## Computed elastic constant C12 and mean nearest-neighbour distance for crystals that contain barium

Below are elastic constant C12 and mean nearest-neighbour distance of 10 crystals that contain barium. The values come from PBEsol calculations run in VASP.

```
crystal            structure  C12 (GPa)  mean nearest-neighbour distance (Å)
Ba2Hg                 I4/mmm      12.95                                3.500
BaMg2Si2              I4/mmm      22.09                                2.774
BaIF                  P4/nmm      25.40                                2.976
BaAg2Se2              I4/mmm      33.94                                2.861
BaSe3                P-42_1m      34.24                                2.630
BaNaAs                 P-6m2      36.37                                3.050
BaTiS3                  P3m1      63.82                                2.562
BaO2                  I4/mmm      71.80                                1.878
PaBaO3      cubic perovskite      72.06                                2.404
BaNaHfNbO6             F-43m      84.12                                2.170
```

Elastic constant C12 and mean nearest-neighbour distance tend to move in opposite directions: where elastic constant C12 is higher, mean nearest-neighbour distance is usually smaller. The tendency does not hold for BaNaAs and BaMg2Si2. Despite a higher elastic constant C12 (36.37 GPa against 22.09 GPa), BaNaAs has a larger mean nearest-neighbour distance, 3.050 Å against 2.774 Å. Averaged over the 3 crystals that contain oxygen, elastic constant C12 is 75.99 GPa. Over the remaining crystals it is 32.69 GPa.